Calculated work function and density of states near the Fermi level for films that contain cobalt

Below are work function and density of states near the Fermi level for 6 films that contain cobalt. They come from calculations with revPBE, carried out in VASP 6.6.1. All structures had first been relaxed using PBE.

```
crystal         crystal structure    film  work function (eV)  DOS within 0.2 eV of the Fermi level (states/eV per atom)
Fe2CoCu(110)                 Pmmm   8.3 Å                 4.6                                                        1.0
CoIrSiGe(100)                P2_1  13.9 Å                 4.4                                                        0.7
MnCoPd2(110)                 Pmmm   6.7 Å                 4.5                                                        1.0
SrCoAgAs2(100)             P4/nmm   8.7 Å                 3.7                                                        0.7
CoPtGe2(100)               Pmn2_1   3.6 Å                 4.6                                                        1.0
CoNiW2(110)                  Pmmm   8.7 Å                 4.9                                                        1.1
```

CoNiW2(110) has the largest work function here, at 4.9 eV, and SrCoAgAs2(100) the smallest, at 3.7 eV. In most pairs of crystals, the one with the larger work function also has the higher density of states near the Fermi level.